### Net spin moment per atom, density of states near the Fermi level and maximum atomic orbital moment for a set of crystals that contain bismuth

Calculations with PBEsol+SOC in VASP provided the net spin moment per atom, density of states near the Fermi level and maximum atomic orbital moment of 6 crystals that contain bismuth, which are summarized in the table below. These calculations start from structures that had previously been relaxed with PBEsol. Only the mean atomic mass is not a calculated quantity here. It is fixed by the formula.

\begin{tabular}{lrrrr}
\hline
crystal & net moment per atom (μB) & DOS within 0.2 eV of the Fermi level (states/eV per atom) & mean atomic mass (u) & max. orbital moment of an atom (μB) \\
\hline
Gd4BiSbN4 (P4/mmm) & 2.498 & 0.6 & 101.58 & 0.016 \\
RbMnBi (P4/nmm) & 1.496 & 0.7 & 116.46 & 0.087 \\
CaMn2Bi2 (P-3m1) & 1.679 & 1.2 & 113.58 & 0.078 \\
Gd4BiSbO4 (P4/mmm) & 2.771 & 0.2 & 102.37 & 0.030 \\
BiFeO3 (R3c) & 0.634 & 0.6 & 62.56 & 0.056 \\
Gd2BiN (P4/nmm) & 3.477 & 0.2 & 134.37 & 0.051 \\
\hline
\end{tabular}

Among these crystals, RbMnBi has the largest maximum atomic orbital moment (0.087 μB), while Gd4BiSbN4 has the smallest (0.016 μB). There is a general tendency for the maximum atomic orbital moment to be larger in crystals whose density of states near the Fermi level is higher. An exception is found in Gd4BiSbN4 and Gd2BiN. The density of states near the Fermi level is 0.6 states/eV per atom for Gd4BiSbN4 and 0.2 states/eV per atom for Gd2BiN, so Gd4BiSbN4 has the higher density of states near the Fermi level, while its maximum atomic orbital moment, 0.016 μB, is smaller than that of Gd2BiN, 0.051 μB.